**Computed mean nearest-neighbour distance and surface energy for films with (10-11) faces**

Table 1 lists the mean nearest-neighbour distance and surface energy of 12 films with (10-11) faces, calculated at the PET-OMat-S level with UPET.

| crystal | crystal structure | film | mean nearest-neighbour distance (Å) | surface energy (J/m²) |
|---|---|---|---|---|
| Al(10-11) | R-3m | 5.8 Å | 2.571 | 0.700 |
| Pt3Te4(10-11) | R-3m | 6.9 Å | 2.623 | 0.543 |
| NbFe6Ge6(10-11) | P6/mmm | 7.7 Å | 2.461 | 1.275 |
| Sb3Te2(10-11) | R-3m | 10.9 Å | 2.979 | 0.266 |
| Fe3Ni2(10-11) | R-3m | 9.9 Å | 2.396 | 2.410 |
| ThAg2(10-11) | P6/mmm | 10.3 Å | 2.933 | 0.934 |
| NbB2(10-11) | P6/mmm | 8.3 Å | 1.965 | 1.888 |
| Ni2Cu3(10-11) | R-3m | 6.4 Å | 2.440 | 2.024 |
| Li2HfN2(10-11) | P-3m1 | 10.0 Å | 1.986 | 2.226 |
| Cr7W6(10-11) | R-3m | 12.4 Å | 2.455 | 3.219 |
| Sn4P3(10-11) | R-3m | 10.4 Å | 2.661 | 0.484 |
| AgAu4(10-11) | R-3m | 10.1 Å | 2.859 | 0.801 |

Of all entries, Cr7W6(10-11) has the highest surface energy (3.219 J/m²) and Sb3Te2(10-11) the lowest (0.266 J/m²). Crystals with a larger mean nearest-neighbour distance tend to have a lower surface energy. Exceptions do occur. Cr7W6(10-11) has a larger mean nearest-neighbour distance than NbB2(10-11) (2.455 Å against 1.965 Å), yet its surface energy is higher (3.219 J/m² against 1.888 J/m²). Likewise, ThAg2(10-11) shows a larger mean nearest-neighbour distance than Pt3Te4(10-11) (2.933 Å and 2.623 Å, respectively) but a surface energy that is higher (0.934 J/m² against 0.543 J/m²). For NbFe6Ge6(10-11) and Cr7W6(10-11), the mean nearest-neighbour distance is nearly identical (2.461 Å, 2.455 Å), while the surface energy differs clearly (1.275 J/m², 3.219 J/m²).